The table gives mean nearest-neighbour distance, effective electron mass, effective hole mass and minimum direct gap of 6 crystals that contain nitrogen. These are calculated values, obtained with PBE in VASP 6.6.1.

```
crystal    structure  mean nearest-neighbour distance (Å)  electron mass (mₑ)  hole mass (mₑ)  minimum direct gap (eV)
BiNO4       I4_1/amd                                1.564               0.791            2.27                    2.620
Ge2SiN4          R3m                                1.881               0.380            0.69                    1.908
ScAl2GaN4         Cm                                1.934               0.282            2.22                    3.154
Al2GaN3           Pm                                1.913               0.263            0.61                    2.993
YAlGa4N6          Cm                                1.957               0.217            1.51                    2.111
HfGaN2F        P-6m2                                1.987               0.205            0.26                    1.521
```

Crystals with a larger effective electron mass mostly have a larger effective hole mass as well. An exception: Ge2SiN4 has a larger effective electron mass than ScAl2GaN4 (0.380 mₑ, 0.282 mₑ), but a smaller effective hole mass (0.69 mₑ, 2.22 mₑ).